## Computed effective electron mass and mean nearest-neighbour distance of crystals of space group R3m

Here are effective electron mass and mean nearest-neighbour distance for 14 crystals of space group R3m. The calculations used PBEsol and were carried out in Quantum ESPRESSO.

```
crystal      electron mass (mₑ)  mean nearest-neighbour distance (Å)
AlIn6As2P5                 0.04                               2.5265
Zn3Hg2SeS4                 0.06                               2.3668
Zn4CdTe5                   0.08                               2.6429
MgHgS2                     0.10                               2.4741
AlGa2In2P5                 0.11                               2.3895
Al2GaIn4P7                 0.12                               2.4242
CaZnTeSe                   0.13                               2.5852
BeCdSeS                    0.18                               2.2284
Zn3AlInO6                  0.23                               1.9505
MgZn3SiSnO8                0.26                               1.8791
Al7InP8                    0.33                               2.3727
Ca3AsPO8                   0.51                               1.7778
Cu3TeS3Cl                  0.56                               2.2895
CsNO3                      2.48                               1.6285
```

The mean nearest-neighbour distance ranges from 1.6285 Å for CsNO3 to 2.6429 Å for Zn4CdTe5. Where the effective electron mass is larger, the mean nearest-neighbour distance is usually smaller. Compare CaZnTeSe with Zn3Hg2SeS4. The effective electron mass of CaZnTeSe, 0.13 mₑ, is larger than the 0.06 mₑ of Zn3Hg2SeS4. The mean nearest-neighbour distance of CaZnTeSe, 2.5852 Å, is larger than the 2.3668 Å of Zn3Hg2SeS4. This goes against the tendency. Al7InP8 and BeCdSeS likewise break the pattern. The effective electron mass is larger for Al7InP8 (0.33 mₑ) than for BeCdSeS (0.18 mₑ). The mean nearest-neighbour distance of Al7InP8 (2.3727 Å) is still larger than that of BeCdSeS (2.2284 Å).

These calculations do not show whether each crystal can be made. Some of them exist only on paper.